For this part of the report we calculated the Poisson's ratio, bulk modulus, volume per atom and Young's modulus of 11 crystals with the rock-salt structure using optB88-vdW in VASP, and the results are collected in the table.

<table>
<tr><th>crystal</th><th>Poisson's ratio</th><th>bulk modulus (GPa)</th><th>volume per atom (Å³)</th><th>Young's modulus (GPa)</th></tr>
<tr><td>TlI</td><td>0.330</td><td>17.24</td><td>43.071</td><td>17.54</td></tr>
<tr><td>LaBi</td><td>0.265</td><td>49.91</td><td>36.586</td><td>70.48</td></tr>
<tr><td>YBi</td><td>0.255</td><td>56.33</td><td>31.487</td><td>82.96</td></tr>
<tr><td>ScBi</td><td>0.267</td><td>60.47</td><td>27.183</td><td>84.55</td></tr>
<tr><td>HfB</td><td>0.279</td><td>174.13</td><td>14.137</td><td>230.99</td></tr>
<tr><td>InN</td><td>0.252</td><td>161.21</td><td>13.001</td><td>244.27</td></tr>
<tr><td>HfC</td><td>0.196</td><td>243.47</td><td>12.550</td><td>444.43</td></tr>
<tr><td>ZrN</td><td>0.255</td><td>255.05</td><td>12.133</td><td>374.96</td></tr>
<tr><td>HfN</td><td>0.262</td><td>277.30</td><td>11.638</td><td>395.40</td></tr>
<tr><td>ScN</td><td>0.190</td><td>207.14</td><td>11.427</td><td>384.82</td></tr>
<tr><td>TiN</td><td>0.226</td><td>283.21</td><td>9.563</td><td>466.47</td></tr>
</table>

When we compare the bulk modulus with the Young's modulus, we see that a higher bulk modulus usually comes with a higher Young's modulus. This does not hold for HfB and InN, though: the bulk modulus of HfB is higher (174.13 GPa compared with 161.21 GPa), yet its Young's modulus is lower than that of InN (230.99 GPa compared with 244.27 GPa). The highest bulk modulus we found belongs to TiN, at 283.21 GPa. The lowest belongs to TlI, at 17.24 GPa.